The table below collects the effective electron mass, volume per atom and formation energy of 16 crystals of three elements, all of which were calculated at the PBE+D3 level with SIESTA.

```
crystal            electron mass (mₑ)  volume per atom (Å³)  formation energy (eV/atom)
Cd2PbTe3 (P3m1)                 0.199                  39.1                     -0.2940
GaInS2 (P-6m2)                  0.153                  24.5                     -0.6909
MgZn4Se5 (R3m)                  0.113                  23.9                     -0.7590
MgZn3Se4 (Cm)                   0.121                  24.1                     -0.7892
Na3AsS4 (P-42_1c)               0.582                  21.9                     -0.9292
MgZnSe2 (Cm)                    0.147                  24.9                     -0.9546
CdSnO2 (P4mm)                   0.432                  17.4                     -1.1156
Mg3ZnSe4 (Cm)                   0.170                  25.7                     -1.1228
Mg2HgS3 (P6_3mc)                0.179                  23.6                     -1.2323
CdPO3 (R3)                      1.406                  15.9                     -1.5034
MgSnO2 (P4mm)                   0.497                  17.3                     -1.8556
Na2CO3 (C2/m)                   0.617                  11.6                     -1.8559
Mg3Zn4O7 (R3m)                  0.244                  12.2                     -2.0130
BaSrO4 (Pmmn)                   0.580                  15.6                     -2.0599
AlP3O9 (Cc)                     0.798                  11.7                     -2.2999
Ba5CdO6 (Pmmm)                  0.446                  19.9                     -2.5254
```

On the whole, the volume per atom and the effective electron mass move in opposite directions: where the volume per atom is larger, the effective electron mass is usually smaller. A counterexample is provided by Cd2PbTe3, whose volume per atom is larger than that of MgZn4Se5 (39.1 Å³ against 23.9 Å³) while its effective electron mass is larger (0.199 mₑ against 0.113 mₑ). A mean effective electron mass of 0.627 mₑ is found for the 8 crystals that contain oxygen, whereas the others reach an average of 0.208 mₑ. A similar volume per atom does not guarantee a similar effective electron mass: CdPO3 and BaSrO4, with 15.9 Å³ and 15.6 Å³, have effective electron masses of 1.406 mₑ and 0.580 mₑ. The effective electron mass spans the range from 0.113 mₑ for MgZn4Se5 to 1.406 mₑ for CdPO3.